## Crystals that contain indium: density and volume per atom

This screening covers 12 crystals that contain indium. For each crystal, the density and volume per atom were computed at the rVV10 level using Quantum ESPRESSO.

| crystal | density (g/cm³) | volume per atom (Å³) |
|---|---|---|
| AlInP2 (P-4m2) | 3.6 | 23.741 |
| InTe (rock salt) | 6.4 | 31.470 |
| Ga3InTe4 (P3m1) | 5.3 | 32.809 |
| In2AsP (P4/mmm) | 6.0 | 23.030 |
| Al2GaInN4 (P-42m) | 5.0 | 12.312 |
| InN (zinc blende) | 6.5 | 16.391 |
| InAlSb2 (P3m1) | 4.8 | 33.485 |
| InBiTeS2 (Pm) | 6.1 | 28.130 |
| InP (R-3m) | 4.5 | 26.906 |
| InAs (zinc blende) | 5.3 | 29.551 |
| ScInN2 (R-3m) | 6.3 | 12.439 |
| YAl2InN4 (P-42m) | 4.7 | 13.821 |

Of all crystals listed, InAlSb2 has the largest volume per atom (33.485 Å³). Al2GaInN4 has the smallest volume per atom (12.312 Å³). Volume per atom and density show no clear relation in this table. Each density in this study is computed from the mean atomic mass and the volume per atom. The mass in u is divided by the volume in Å³. The factor 1.6605 then converts this ratio to g/cm³.